This table gives ionisation energy, band gap, electron affinity and surface energy for 9 films that contain hydrogen. Calculations done in GPAW at the PBEsol level.

```
crystal         crystal structure    film  ionisation energy (eV)  band gap (eV)  electron affinity (eV)  surface energy (J/m²)
AlH3(11-20)                  R-3c   4.4 Å                     6.3            2.9                    3.43                    0.7
K2MgH2F2(001)              I4/mmm  13.3 Å                     4.3            3.6                    0.70                    0.1
NaHO(010)                  P2_1/m   8.4 Å                     4.2            2.7                    1.49                    0.4
NaAgH2F4(010)                C2/m   8.8 Å                     5.7            2.7                    3.09                    0.2
NaLi2H3(10-10)              P-3m1  13.1 Å                     4.1            2.7                    1.31                    0.8
CsHClF(010)                  Ima2   6.9 Å                     6.8            5.1                    1.63                    0.1
Na2HCl(11-20)                R-3m   3.7 Å                     4.8            3.5                    1.33                    0.3
H4BrN(110)                  P-43m   5.6 Å                     5.7            3.9                    1.85                    0.2
BaH2(001)                    Pnma  15.5 Å                     3.7            2.5                    1.18                    0.5
```

Largest value of ionisation energy is for CsHClF(010) (6.8 eV). Smallest is for BaH2(001) (3.7 eV). Electron affinity and ionisation energy tend to rise together here. There are exceptions. One case that does not fit: NaAgH2F4(010) against CsHClF(010). The electron affinity of NaAgH2F4(010) is larger (3.09 eV against 1.63 eV). Its ionisation energy is lower (5.7 eV against 6.8 eV).